We start with 7 films that contain iron. Their mean nearest-neighbour distance, maximum atomic spin moment and surface energy were calculated with PBEsol in the unnamed code, and the table shows the results.

```
crystal         crystal structure    film  mean nearest-neighbour distance (Å)  max. spin moment of an atom (μB)  surface energy (J/m²)
Fe3Sn(0001)              P6_3/mmc   4.3 Å                                2.453                             2.433                   1.63
FeNiCu(11-20)                P3m1   6.2 Å                                2.395                             2.869                   2.42
FeCo2Ni3(110)                P4mm   5.2 Å                                2.414                             2.900                   2.82
FeNi(110)                  P4/mmm   5.2 Å                                2.444                             2.926                   2.79
Ba2FeBiO6(110)              Fm-3m  11.7 Å                                2.052                             2.343                   0.75
FeNi2(110)                 I4/mmm   7.0 Å                                2.422                             2.945                   2.72
FeCoTe2(100)                 Imm2   9.8 Å                                2.454                             1.890                   0.82
```

As a rule, though not without exceptions, the crystals whose surface energy is higher also have a larger maximum atomic spin moment. Not every pair follows this pattern. Compare FeCo2Ni3(110) and FeNi2(110): FeCo2Ni3(110) has the higher surface energy, 2.82 J/m² to 2.72 J/m², and still its maximum atomic spin moment, 2.900 μB, is smaller than the 2.945 μB of FeNi2(110).